I used UPET 0.3.1 with PET-OMat-S+D3(BJ) to calculate the maximum zone-centre phonon frequency without LO shift, minimum optical phonon frequency and mean nearest-neighbour distance of the 9 crystals of four elements in this table.

| crystal | structure | max. phonon at Γ, no LO shift (cm⁻¹) | min. optical phonon at Γ (cm⁻¹) | mean nearest-neighbour distance (Å) |
|---|---|---|---|---|
| YAl2InN4 | Pmm2 | 678.7 | -228.1 | 2.1038 |
| Al2AgAuS4 | P222_1 | 466.4 | -29.9 | 2.3081 |
| La3Sc2InN6 | P3m1 | 541.0 | -85.1 | 2.4050 |
| LuCuPI | P3m1 | 382.8 | 21.6 | 2.4155 |
| WMo3Se3S5 | Pm | 444.6 | 25.7 | 2.4298 |
| ZnHgTeS | Pmm2 | 245.0 | 28.1 | 2.5009 |
| GaIn3Se3S | Pm | 282.1 | 33.0 | 2.5454 |
| ZnCd6Te6S | Cm | 261.4 | 26.4 | 2.6908 |
| Cs3La3Si2Cl4 | Cc | 303.6 | 23.3 | 3.0402 |

On the whole, the minimum optical phonon frequency is lower where the maximum zone-centre phonon frequency without LO shift is higher. An exception is WMo3Se3S5: its maximum zone-centre phonon frequency without LO shift is higher than that of LuCuPI (444.6 cm⁻¹ against 382.8 cm⁻¹), yet its minimum optical phonon frequency is higher (25.7 cm⁻¹ against 21.6 cm⁻¹). Mean minimum optical phonon frequency: -93.4 cm⁻¹ for the 3 crystals that contain indium, 15.9 cm⁻¹ for the others. For the phonons I wrote imaginary frequencies as negative values. If a structure has even one of these, it is not stable in the form given. These calculations do not tell me whether all of these crystals can be made. Some of them exist only on paper.